For 9 point defects in crystals that contain oxygen, we calculated maximum atomic spin moment and gap between filled and empty levels with SCAN+rVV10 in VASP. The results are in the table. Before the calculations, the structures were relaxed with r2SCAN.

| crystal | crystal structure | defect | max. spin moment of an atom (μB) | gap between filled and empty levels (eV) |
|---|---|---|---|---|
| Ga2O3 | C2/m | Fe-doped, cell of 40 atoms | 4.2 | 2.0 |
| GeO2 | P4_12_12 | Co-doped, cell of 24 atoms | 3.2 | 1.5 |
| CrIn2TeO8 | Cmmm | F-doped, cell of 24 atoms | 2.8 | 0.3 |
| BaTiO3 | Amm2 | Mo-doped, cell of 40 atoms | 1.4 | 0.1 |
| WO3 | P6/mmm | 11.1% Mn | 2.5 | 0.0 |
| CaCdC2O6 | R-3 | Ag-doped, cell of 40 atoms | 0.4 | 0.0 |
| PbO2 | Pbcn | In-doped, cell of 24 atoms | 0.4 | 0.0 |
| HfO2 | P2_1/c | 25% Cd | 0.5 | 0.0 |
| Ag3SeNO3 | R3c | Br-doped, cell of 32 atoms | 0.2 | 0.0 |

The gap between filled and empty levels and the maximum atomic spin moment mostly go together: a larger gap between filled and empty levels usually means a larger maximum atomic spin moment. Mo-doped BaTiO3 and WO3 with 11.1% Mn break the trend. With 0.1 eV, the gap between filled and empty levels of Mo-doped BaTiO3 is larger than the 0.0 eV of WO3 with 11.1% Mn. The maximum atomic spin moment of Mo-doped BaTiO3 is smaller, though: 1.4 μB against 2.5 μB. Fe-doped Ga2O3 has the largest maximum atomic spin moment, at 4.2 μB. Br-doped Ag3SeNO3 has the smallest maximum atomic spin moment, at 0.2 μB.